The following table contains calculated distance to the site's neighbours and change in volume per atom for 8 point defects in crystals that contain phosphorus. The calculations were done with PET-OMat-S in UPET 0.3.1.

```
crystal      crystal structure                      defect  mean distance to neighbours (Å)  change in volume (%)
Ga8As7P                     Pm                    12.5% Sn                             2.64                   4.4
Al5In2As4P3                R3m  Sb-doped, cell of 42 atoms                             2.68                   1.2
GaInAsP                   Pmm2   S-doped, cell of 32 atoms                             2.61                   0.6
TaNbP2                      Cm                    6.25% Si                             2.58                   0.4
B2PN                       R3m  Si-doped, cell of 28 atoms                             1.93                   0.3
NaMnP                   P4/nmm                       25% S                             2.31                   0.1
AlGaPN                      Pm                     8.33% C                             2.03                  -0.1
TaVP2                       C2                    16.7% Fe                             2.44                  -0.5
```

I obtain the largest distance to the site's neighbours for Sb-doped Al5In2As4P3, with 2.68 Å, and the smallest for Si-doped B2PN, with 1.93 Å. In general, the change in volume per atom is larger where the distance to the site's neighbours is larger, though not in every case. This does not hold for TaVP2 with 16.7% Fe and Si-doped B2PN. Although the distance to the site's neighbours of TaVP2 with 16.7% Fe is larger (2.44 Å compared with 1.93 Å), its change in volume per atom of -0.5 % is smaller than the 0.3 % of Si-doped B2PN. Separating the 3 crystals that contain arsenic from the rest gives mean distances to the site's neighbours of 2.64 Å and 2.26 Å, respectively.